# Results for crystals that contain carbon: bulk modulus and Debye temperature

For this sheet I ran PBE calculations in Quantum ESPRESSO 7.5 on 10 crystals that contain carbon. The table gives the resulting bulk modulus and Debye temperature. The mean atomic mass is not a result of my calculations. It follows directly from the formula.

```
crystal        structure  mean atomic mass (u)  bulk modulus (GPa)  elastic Debye temperature (K)
SiC               P6_3mc                    20               213.4                           1144
SiCO4              F-43m                    17               178.8                            801
Zr4CN3             Pm-3m                    52               244.2                            679
TiSiC2            P6_3mc                    25               178.9                            676
Hf2CN             P4/mmm                    96               255.8                            552
ZrSiC2            P6_3mc                    36               156.7                            462
TiC          zinc blende                    30               164.7                            460
HfSiC2            P6_3mc                    58               162.4                            397
ZrC          zinc blende                    52               146.5                            352
NaLi2C3N3O3           Cm                    14                19.1                            269
```

Crystals with a higher Debye temperature mostly have a higher bulk modulus as well. The tendency does not hold for SiCO4 and Hf2CN: although the Debye temperature of SiCO4 (801 K) is higher than that of Hf2CN (552 K), the bulk modulus of SiCO4 (178.8 GPa) is lower than that of Hf2CN (255.8 GPa). Down the group, the Debye temperature drops at every step: TiSiC2 676 K, ZrSiC2 462 K, HfSiC2 397 K. The mean Debye temperature is 696 K among the 5 crystals that contain silicon and 462 K among the others. The Debye temperature ranges from 269 K for NaLi2C3N3O3 up to 1144 K for SiC.